Results for point defects in crystals that contain oxygen: change in volume per atom and distance to the site's neighbours

Listed are 8 point defects in crystals that contain oxygen with their change in volume per atom and distance to the site's neighbours, each calculated with r2SCAN in the unnamed plane-wave code.

| crystal | crystal structure | defect | change in volume (%) | mean distance to neighbours (Å) |
|---|---|---|---|---|
| SrAl4O7 | C2/c | Se-doped, cell of 24 atoms | 5.0 | 2.37 |
| ZrSiO4 | I4_1/amd | Y-doped, cell of 48 atoms | 1.6 | 2.31 |
| OsO3 | ReO3 type | Cl-doped, cell of 32 atoms | -1.5 | 2.30 |
| LiNbO3 | R3c | F-doped, cell of 40 atoms | 0.6 | 2.19 |
| RuO2 | rutile | 25% Cd | 6.8 | 2.19 |
| Ni2SiO4 | spinel | Se-doped, cell of 28 atoms | 6.4 | 2.18 |
| WO3 | P6/mmm | Cu-doped, cell of 24 atoms | -1.2 | 1.91 |
| VCr2AlO6 | R3 | Si-doped, cell of 40 atoms | -0.2 | 1.82 |

In the table, the largest distance to the site's neighbours belongs to Se-doped SrAl4O7 (2.37 Å) and the smallest distance to the site's neighbours to Si-doped VCr2AlO6 (1.82 Å). Across these crystals, the distance to the site's neighbours gives no clear indication of the change in volume per atom.